Calculated volume per atom and maximum zone-centre phonon frequency without LO shift for crystals that contain niobium

For this table I ran MACE 0.3.16 with MACE-MPA-0 on 11 crystals that contain niobium and took their volume per atom and maximum zone-centre phonon frequency without LO shift from the output.

| crystal | structure | volume per atom (Å³) | max. phonon at Γ, no LO shift (cm⁻¹) |
|---|---|---|---|
| NbIn7 | Im-3m | 24.368 | 133 |
| ZrHfNb2Se8 | P2/m | 22.114 | 204 |
| TaNb3Sb4 | Pmm2 | 21.518 | 209 |
| NaNbSe2 | P6_3/mmc | 20.842 | 275 |
| NbSn2BiO6 | P4/mmm | 15.450 | 725 |
| NbAg2AuO4 | P-6m2 | 14.774 | 720 |
| BaNaZrNbO6 | F-43m | 14.242 | 816 |
| Hf3NbO8 | Pmm2 | 11.188 | 694 |
| HfNb4VN6 | P3m1 | 10.769 | 498 |
| Ti3Nb2C2N3 | R3m | 10.324 | 646 |
| NbSiO4 | I4_1md | 10.197 | 779 |

Of all the crystals here, NbIn7 has the largest volume per atom, 24.368 Å³, and NbSiO4 the smallest volume per atom, 10.197 Å³. Where the volume per atom is larger, the maximum zone-centre phonon frequency without LO shift is mostly lower.

I'd point out NbSn2BiO6 and HfNb4VN6 as a counterexample. NbSn2BiO6 has a volume per atom of 15.450 Å³ and HfNb4VN6 one of 10.769 Å³, while their maximum zone-centre phonon frequencies without LO shift are 725 cm⁻¹ and 498 cm⁻¹, so the maximum zone-centre phonon frequency without LO shift of NbSn2BiO6 is higher. For the 5 crystals that contain oxygen I get a mean volume per atom of 13.170 Å³, against 18.322 Å³ for all the others.

Calculations of this kind do not tell us whether all of these crystals can actually be made, and some of them exist only on paper.